This table collects calculated lattice parameter a and density for 8 crystals with the rock-salt structure that contain nitrogen, obtained with revTPSS in VASP. The mean atomic mass follows from the chemical formula alone.

```
crystal	mean atomic mass (u)	a (Å)	density (g/cm³)
LaN	76.46	5.292	6.854
YN	51.46	4.895	5.828
InN	64.41	4.677	8.364
NbN	53.46	4.443	8.095
TaN	97.48	4.399	15.209
TiN	30.94	4.239	5.394
GaN	41.87	4.236	7.316
AlN	20.49	4.056	4.081
```

Of all entries, LaN has the largest lattice parameter a (5.292 Å) and AlN the smallest lattice parameter a (4.056 Å). Most crystals with a higher mean atomic mass also show a larger lattice parameter a. TaN has a higher mean atomic mass than YN, 97.48 u against 51.46 u. Its lattice parameter a is nevertheless smaller, 4.399 Å against 4.895 Å. The lattice parameter a grows steadily along AlN 4.056 Å, GaN 4.236 Å, InN 4.677 Å, where one element moves down its group.